**Outward shift of the neighbours, defect formation energy and maximum atomic spin moment across point defects in crystals that contain iron**

Below are 9 point defects in crystals that contain iron. For each one, the table shows the outward shift of the neighbours, defect formation energy and maximum atomic spin moment that come out of our r2SCAN calculations in the unnamed plane-wave code.

```json
[
  {"crystal": "FeBO3", "crystal structure": "R-3c", "defect": "B-on-Fe antisite, cell of 40 atoms", "mean outward shift of neighbours (Å)": -0.07, "defect formation energy (eV)": 0.65, "max. spin moment of an atom (μB)": 3.93},
  {"crystal": "FeNi4Pd2Pt", "crystal structure": "P4mm", "defect": "Ni vacancy (next to 4 Ni, 4 Pd and 4 Pt), cell of 31 atoms", "mean outward shift of neighbours (Å)": 0.00, "defect formation energy (eV)": 1.25, "max. spin moment of an atom (μB)": 3.26},
  {"crystal": "CrFeO3", "crystal structure": "R-3", "defect": "Fe-on-Cr antisite, cell of 40 atoms", "mean outward shift of neighbours (Å)": 0.03, "defect formation energy (eV)": 1.86, "max. spin moment of an atom (μB)": 3.78},
  {"crystal": "ThAl8Fe4", "crystal structure": "I4/mmm", "defect": "Al vacancy (14-fold site), cell of 25 atoms", "mean outward shift of neighbours (Å)": -0.01, "defect formation energy (eV)": 2.28, "max. spin moment of an atom (μB)": 2.22},
  {"crystal": "Fe2NiPt", "crystal structure": "Cmmm", "defect": "Pt vacancy, cell of 31 atoms", "mean outward shift of neighbours (Å)": -0.06, "defect formation energy (eV)": 2.55, "max. spin moment of an atom (μB)": 3.15},
  {"crystal": "Nb2FePtSn2", "crystal structure": "I-42d", "defect": "Nb-on-Fe antisite, cell of 24 atoms", "mean outward shift of neighbours (Å)": 0.11, "defect formation energy (eV)": 3.22, "max. spin moment of an atom (μB)": 1.30},
  {"crystal": "BiFeO3", "crystal structure": "R3c", "defect": "Bi-on-Fe antisite, cell of 30 atoms", "mean outward shift of neighbours (Å)": 0.24, "defect formation energy (eV)": 3.27, "max. spin moment of an atom (μB)": 3.77},
  {"crystal": "FeSbO4", "crystal structure": "I-4m2", "defect": "O vacancy (next to 2 Fe and 1 Sb), cell of 35 atoms", "mean outward shift of neighbours (Å)": 0.03, "defect formation energy (eV)": 3.43, "max. spin moment of an atom (μB)": 3.83},
  {"crystal": "CaFeSeO", "crystal structure": "Pnma", "defect": "Ca vacancy, cell of 31 atoms", "mean outward shift of neighbours (Å)": 0.34, "defect formation energy (eV)": 4.38, "max. spin moment of an atom (μB)": 3.53}
]
```

The Ca vacancy in CaFeSeO has the largest outward shift of the neighbours in the table, 0.34 Å, and the B-on-Fe antisite in FeBO3 has the smallest, -0.07 Å. The table shows a clear tendency. Crystals whose defect formation energy is higher mostly have an outward shift of the neighbours that is larger too. Compare the Pt vacancy in Fe2NiPt with the Ni vacancy in FeNi4Pd2Pt. With 2.55 eV against 1.25 eV, the Pt vacancy in Fe2NiPt has the higher defect formation energy, yet its outward shift of the neighbours of -0.06 Å comes out smaller than the 0.00 Å we find for the Ni vacancy in FeNi4Pd2Pt.